The Fermi velocity and mean nearest-neighbour distance of 16 crystals of space group Pmm2 are given below. These values come from calculations with PBEsol in SIESTA 5.4.2.

```
crystal,mean Fermi velocity (×10⁵ m/s),mean nearest-neighbour distance (Å)
GaGe2Sn,10.6,2.7916
Ge2SnAs,9.8,2.7832
GeSn2C,7.5,2.2543
CuAsPI,7.1,2.5239
AgAsPI,6.9,2.5783
GaInAsN,5.3,2.1919
TiMoSi2,5.2,2.6062
Si2GeC,5.0,2.0847
KGaSeO,3.9,2.2229
TaNbC2,3.6,2.2517
CsGaSeO,3.4,2.2917
ScGa2Mo,3.2,2.7709
CoCu2Ag,2.9,2.5323
FeCo3,2.2,2.4508
La2ScHf,2.1,3.3422
La2ScTi,1.7,3.2710
```

Does the Fermi velocity follow the mean nearest-neighbour distance? For these crystals, no clear pattern emerges.